### The maximum lasting d-shell moments of crystals of space group Cm

We calculated the maximum lasting d-shell moments of 10 crystals of space group Cm with PBEsol+DMFT, using w2dynamics, and collect the results here. The crystal structures were relaxed beforehand with r2SCAN+D3(BJ). The DMFT results are for the paramagnetic state at 600 K. Note that the mean atomic mass comes from the formula alone, not from the calculations.

| crystal | mean atomic mass (u) | max. lasting moment of a d shell (μB) |
|---|---|---|
| NbO2 | 41.63 | 0.199 |
| HfTiVTe2S4 | 73.42 | 2.105 |
| Zr3TiSe4S4 | 63.81 | 0.044 |
| WMo3Se4S4 | 76.32 | 0.077 |
| TiWS4 | 59.99 | 0.107 |
| Ti4Te5S3 | 77.14 | 0.118 |
| WMo3Se6S2 | 84.14 | 0.033 |
| WMo3SeS7 | 64.59 | 0.000 |
| Nb3ReSe8 | 91.39 | 0.269 |
| VWS4 | 60.50 | 0.279 |

The maximum lasting d-shell moment and the mean atomic mass do not show any clear connection across these crystals. The maximum lasting d-shell moment spans from 0.000 μB for WMo3SeS7 to 2.105 μB for HfTiVTe2S4.